**The density and mean nearest-neighbour distance of crystals that contain cadmium**

This table covers 13 crystals that contain cadmium. Their density and mean nearest-neighbour distance were obtained from calculations with PET-MAD-S 1.6 in UPET 0.3.1. The mean atomic mass is not a calculated result but follows directly from the chemical formula.

```
crystal              density (g/cm³)  mean nearest-neighbour distance (Å)  mean atomic mass (u)
Mg5Cd2O7 (I4/mmm)              5.104                                 2.09                    33
MgZn2CdO4 (Amm2)               5.134                                 1.98                    41
Mg4CdSe2S3 (R3m)               3.123                                 2.49                    46
Mg2ZnCdSe4 (Cm)                4.338                                 2.53                    68
Zr2CdHgS6 (R32)                5.064                                 2.50                    69
ZnCd3SeS3 (Pm)                 4.868                                 2.45                    72
Zn3CdSe4 (P-43m)               5.362                                 2.49                    78
Zn2Cd2TeSeS2 (Pm)              5.129                                 2.46                    78
Cd5TeSeS3 (Imm2)               5.162                                 2.60                    86
Cd3TeSe2 (P3m1)                5.575                                 2.68                   104
Zn3BeCd4Te8 (Pm)               5.633                                 2.65                   105
Cd2HgTe2Se (Imm2)              6.324                                 2.76                   127
Zr10ZnCdPb6 (P-31m)            9.584                                 2.92                   130
```

The density is highest for Zr10ZnCdPb6, with 9.584 g/cm³, and lowest for Mg4CdSe2S3, with 3.123 g/cm³. Crystals with a higher density generally have a higher mean atomic mass as well. One departure from the trend concerns MgZn2CdO4 and ZnCd3SeS3. The density is 5.134 g/cm³ for MgZn2CdO4 and 4.868 g/cm³ for ZnCd3SeS3, while the mean atomic mass is 41 u and 72 u respectively, so the mean atomic mass of MgZn2CdO4 is lower. The lower density of ZnCd3SeS3 compared with MgZn2CdO4 follows entirely from its larger volume per atom, 24.64 Å³ against 13.40 Å³, which outweighs its heavier atoms. Although their density is almost equal (5.134 g/cm³ for MgZn2CdO4, 5.162 g/cm³ for Cd5TeSeS3), the two crystals differ markedly in mean atomic mass, with 41 u and 86 u. A mean density of 4.425 g/cm³ applies to the 4 crystals that contain magnesium, while the rest average 5.856 g/cm³.